# Results for crystals that contain selenium: minimum direct gaps

For 19 crystals that contain selenium, the minimum direct gaps were calculated with rSCAN, using GPAW, and are collected in the table below. These calculations use structures that had already been relaxed with PBE+D3(BJ). Note on the mass column: these values follow from the formulas and are not calculated results.

```
crystal,structure,mean atomic mass (u),minimum direct gap (eV)
Zr2TiSe3S3,P3m1,62.6,0.374
In4TeSeS2,P3m1,91.2,0.403
Ga4TeSeS2,P3m1,68.7,0.410
In4TeSe2S,P3m1,97.1,0.527
In2SeS,R3m,85.2,0.891
WMoTeSe3,P3m1,107.4,0.981
In4SeS3,P3m1,79.3,1.027
SnSe2,CdI2 type,92.2,1.180
Sn2Se3S,P3m1,84.4,1.218
WMoSe4,P-6m2,99.3,1.394
W2Se3S,P3m1,106.1,1.399
Sn3Se2S4,P-3m1,71.4,1.429
WMoSe2S2,P-3m1,83.6,1.456
MoTeSe,R3m,100.8,1.461
Mo2TeSe2S,P3m1,84.9,1.504
Sn3SeS5,P3m1,66.2,1.556
HfSeS,P3m1,96.5,1.864
WSeS,R3m,98.3,1.897
Al4Se3S,P3m1,47.1,2.729
```

With 2.729 eV, the minimum direct gap of Al4Se3S is the largest in the table. The minimum direct gap of Zr2TiSe3S3, 0.374 eV, is the smallest. Comparing the mean atomic mass with the minimum direct gap, no clear pattern appears in these data. A mean minimum direct gap of 0.712 eV is found for the 4 crystals that contain indium, against 1.390 eV for the remaining ones. In4TeSe2S and HfSeS have nearly the same mean atomic mass (97.1 u and 96.5 u), but clearly different values of minimum direct gap: 0.527 eV and 1.864 eV.